Results for crystals that contain nitrogen: minimum direct gaps

Calculations with LDA in Quantum ESPRESSO 7.5 give the minimum direct gaps of 9 crystals that contain nitrogen. The table collects the results. Before these calculations, all structures were relaxed with r2SCAN+D3(BJ). The column for mean atomic mass is taken from the formula alone, not from the calculations.

| crystal | mean atomic mass (u) | minimum direct gap (eV) |
|---|---|---|
| GaB5N6 (P-62m) | 17.3 | 3.7 |
| AlB5N6 (P-62m) | 13.8 | 3.7 |
| AgCNO (P2_1/m) | 37.5 | 3.1 |
| AlGaBN3 (Cm) | 24.9 | 2.4 |
| ScB5N6 (P-62m) | 15.3 | 2.3 |
| GaN5O14 (I-4) | 18.2 | 1.6 |
| AlB2N3 (R32) | 15.1 | 1.3 |
| B2PN (Cmm2) | 16.7 | 0.9 |
| B2AsN (Cmm2) | 27.6 | 0.4 |

Knowing the minimum direct gap of a crystal in this table does not tell us much about its mean atomic mass.